**Point defects in crystals that contain tin: calculated substitution energy and gap between filled and empty levels**

The table below lists the substitution energy and gap between filled and empty levels of 12 point defects in crystals that contain tin, all of which were calculated with HSE06 in the unnamed code.

| crystal | crystal structure | defect | substitution energy (eV) | gap between filled and empty levels (eV) |
|---|---|---|---|---|
| ZnSnAs2 | I-42d | Si-doped, cell of 32 atoms | 0.11 | 0.82 |
| Cd2SnO4 | Pbam | Al-doped, cell of 28 atoms | -0.58 | 0.34 |
| Cu2ZnSnS4 | I-4 | Mn-doped, cell of 32 atoms | -0.41 | 1.39 |
| Ca2SnO4 | Pbam | As-doped, cell of 28 atoms | 6.41 | 1.20 |
| Ba2SnO4 | I4/mmm | Si-doped, cell of 35 atoms | -2.15 | 4.30 |
| SiGe4SnN8 | I-4 | In-doped, cell of 28 atoms | 2.26 | 1.32 |
| SnO2 | Pbcn | Ag-doped, cell of 24 atoms | 7.87 | 1.43 |
| SnS | Pnma | Ni-doped, cell of 32 atoms | 0.24 | 1.19 |
| Ba3SnO | Pm-3m | Ge-doped, cell of 35 atoms | 0.75 | 0.00 |
| Sr4SnO6 | R-3c | Ga-doped, cell of 44 atoms | 2.13 | 0.57 |
| Nb2FePtSn2 | I-42d | P-doped, cell of 24 atoms | 0.30 | 0.00 |
| SnS2 | Fd-3m | Re-doped, cell of 24 atoms | 0.35 | 1.16 |

Sorting the crystals by substitution energy does not bring their gap between filled and empty levels into any recognizable order.

The defects are neutral, and their energies refer to atoms exchanged with the pure elements.